## Crystals of space group I-42m that contain oxygen: lattice parameters c

The lattice parameters c shown here for 10 crystals of space group I-42m that contain oxygen come from SevenNet-l3i5+D3(BJ) calculations run in SevenNet. The column for mean atomic mass is derived from the formula alone.

| crystal | mean atomic mass (u) | c (Å) |
|---|---|---|
| Zr3GeO8 | 40 | 10.5487 |
| Hf3SnO8 | 65 | 10.5041 |
| ZrHf3O8 | 63 | 10.4032 |
| Hf3TiO8 | 59 | 10.3684 |
| Zn2AlAgO4 | 41 | 8.4018 |
| CaZr2PbO6 | 53 | 8.4005 |
| K3TaO8 | 36 | 7.9043 |
| CaTi2PbO6 | 44 | 7.8955 |
| LaScAl2O6 | 33 | 7.4802 |
| YScAl2O6 | 28 | 7.3514 |

With 10.5487 Å, Zr3GeO8 has the largest lattice parameter c listed, while YScAl2O6 has the smallest at 7.3514 Å. The table shows a tendency for a higher mean atomic mass to go along with a larger lattice parameter c. Hf3TiO8 and Zr3GeO8 go against this tendency. The mean atomic mass of Hf3TiO8 is higher (59 u against 40 u), but its lattice parameter c is smaller (10.3684 Å against 10.5487 Å). Lattice parameter c averages 10.4252 Å among the 3 crystals that contain hafnium and 8.2832 Å among the others.